# Results for zinc vacancies in crystals that contain oxygen: maximum gap near the Fermi level and maximum atomic spin moment

The table below lists the maximum gap near the Fermi level and maximum atomic spin moment of 11 zinc vacancies in crystals that contain oxygen, calculated with PBE in Quantum ESPRESSO 7.5.

| crystal | crystal structure | defect | max. gap near the Fermi level (eV) | max. spin moment of an atom (μB) |
|---|---|---|---|---|
| ZnO | rock salt | Zn vacancy, cell of 31 atoms | 0.85 | 0.1 |
| Mg2ZnCdO4 | P3m1 | Zn vacancy, cell of 31 atoms | 1.05 | 0.4 |
| Mg4ZnO5 | R-3m | Zn vacancy, cell of 39 atoms | 3.55 | 0.2 |
| MgZn3Cd2O6 | C222 | Zn vacancy (site 2 of 2), cell of 23 atoms | 0.56 | 0.4 |
| ZnAl2O4 | spinel | Zn vacancy, cell of 27 atoms | 3.67 | 0.4 |
| MgZnO2 | P3m1 | Zn vacancy (site 1 of 2), cell of 31 atoms | 1.74 | 0.4 |
| ZnSnO3 | R-3 | Zn vacancy, cell of 39 atoms | 1.47 | 0.2 |
| MgZn5O6 | Cm | Zn vacancy (site 5 of 5), cell of 35 atoms | 1.30 | 0.3 |
| Mg3Zn2O5 | R-3m | Zn vacancy, cell of 39 atoms | 2.79 | 0.2 |
| MgZn3O4 | Pm | Zn vacancy (site 3 of 3), cell of 31 atoms | 1.51 | 0.3 |
| MgZn4O5 | R-3m | Zn vacancy (site 1 of 2), cell of 39 atoms | 1.33 | 0.2 |

Knowing the maximum gap near the Fermi level of a crystal in this table gives no clear indication of its maximum atomic spin moment.